# Crystals that contain silicon compared by effective electron masses

We take 6 crystals that contain silicon and compare their effective electron masses, calculated with v2-sregTM using VASP 6.6.1. The crystal structures were relaxed beforehand with HSE06, a different method from the one used here. Unlike the other columns, the mean atomic mass is fixed by the formula rather than calculated.

```json
[
  {"crystal": "SiS2", "structure": "C222_1", "electron mass (mₑ)": 0.866, "mean atomic mass (u)": 30.7},
  {"crystal": "SiO2", "structure": "C222_1", "electron mass (mₑ)": 0.573, "mean atomic mass (u)": 20.0},
  {"crystal": "ZrSiGeSnO8", "structure": "I-4m2", "electron mass (mₑ)": 0.418, "mean atomic mass (u)": 36.6},
  {"crystal": "CaSi2O5", "structure": "C2/c", "electron mass (mₑ)": 0.457, "mean atomic mass (u)": 22.0},
  {"crystal": "SiSe2", "structure": "C222_1", "electron mass (mₑ)": 1.000, "mean atomic mass (u)": 62.0},
  {"crystal": "TiSiO4", "structure": "F-43m", "electron mass (mₑ)": 3.489, "mean atomic mass (u)": 23.3}
]
```

In this table, effective electron mass and mean atomic mass show no clear relation. Here only one element changes, down a group, and the effective electron mass rises every time: SiO2 0.573 mₑ, SiS2 0.866 mₑ, SiSe2 1.000 mₑ. The largest effective electron mass belongs to TiSiO4, at 3.489 mₑ, and the smallest effective electron mass to ZrSiGeSnO8, at 0.418 mₑ.